## Computed values of maximum zone-centre phonon frequency without LO shift, mean nearest-neighbour distance and density for crystals that contain samarium

In the following table I have gathered the maximum zone-centre phonon frequency without LO shift, mean nearest-neighbour distance and density of 12 crystals that contain samarium, which were obtained from MACE-MPA-0 calculations carried out in MACE.

```
crystal            max. phonon at Γ, no LO shift (cm⁻¹)  mean nearest-neighbour distance (Å)  density (g/cm³)
SmTiSO2 (P4/mmm)                                    419                                2.211              5.9
SmH2 (fluorite)                                    1079                                2.331              6.5
LaSm (R-3m)                                          68                                3.678              6.8
SmGa2FeNi (I-4m2)                                   220                                2.570              7.7
SmCd (CsCl type)                                    100                                3.307              7.8
SmFeNiSn2 (I-4m2)                                   197                                2.703              8.1
SmCuBiO4 (I4mm)                                     460                                2.177              8.3
SmHfSi (I4/mmm)                                     254                                2.933              8.5
SmNiPtSi2 (I4mm)                                    321                                2.493              9.1
SmGa3Au (I-4m2)                                     250                                2.669              9.3
SmAuSi (P4/nmm)                                     244                                2.844              9.5
LaSmPt2Rh2 (Imm2)                                   213                                2.885             12.6
```

The two ends of the range of mean nearest-neighbour distance are LaSm, with the largest mean nearest-neighbour distance of 3.678 Å, and SmCuBiO4, with the smallest mean nearest-neighbour distance of 2.177 Å. In most cases, the crystals with a higher maximum zone-centre phonon frequency without LO shift are the ones whose mean nearest-neighbour distance is smaller, so the two properties tend to change in opposite directions. Not all crystals fit this pattern, as the case of SmHfSi and SmGa2FeNi shows: the maximum zone-centre phonon frequency without LO shift of SmHfSi is higher (254 cm⁻¹ against 220 cm⁻¹), while its mean nearest-neighbour distance is larger (2.933 Å against 2.570 Å).